**Crystals that contain oxygen: calculated band gap, density and volume per atom**

The table below collects the calculated band gap, density and volume per atom of 10 crystals that contain oxygen, obtained with vdW-DF3-opt2 in Quantum ESPRESSO 7.5. The mean atomic mass in the table is not a result of the calculations but follows from the formula.

| crystal | structure | band gap (eV) | density (g/cm³) | mean atomic mass (u) | volume per atom (Å³) |
|---|---|---|---|---|---|
| CuO | rock salt | 0.00 | 7.104 | 39.77 | 9.3 |
| IrRu3O8 | Immm | 0.00 | 8.180 | 51.95 | 10.5 |
| NbO2 | I4_1/amd | 0.00 | 5.854 | 41.63 | 11.8 |
| LiNbO3 | P4mm | 1.88 | 3.904 | 29.57 | 12.6 |
| CaCu2O2 | I4_1/amd | 1.44 | 5.091 | 39.83 | 13.0 |
| NbO2 | C2/m | 0.00 | 5.104 | 41.63 | 13.5 |
| SrRu2O6 | P-31m | 0.00 | 5.254 | 42.86 | 13.5 |
| BiO2 | C2/c | 1.05 | 9.308 | 80.33 | 14.3 |
| Sr4CaO5 | I4/m | 3.32 | 4.760 | 47.06 | 16.4 |
| Cu2O | Fd-3m | 1.11 | 3.196 | 47.70 | 24.8 |

For CaCu2O2 and NbO2 (C2/m), the density is close (5.091 g/cm³ and 5.104 g/cm³), whereas the band gap is not (1.44 eV and 0.00 eV). Where the density is higher, the band gap is usually smaller. One exception is BiO2: its density is higher than that of NbO2 (I4_1/amd) (9.308 g/cm³ against 5.854 g/cm³), yet its band gap, 1.05 eV, is larger than that of NbO2 (I4_1/amd), 0.00 eV.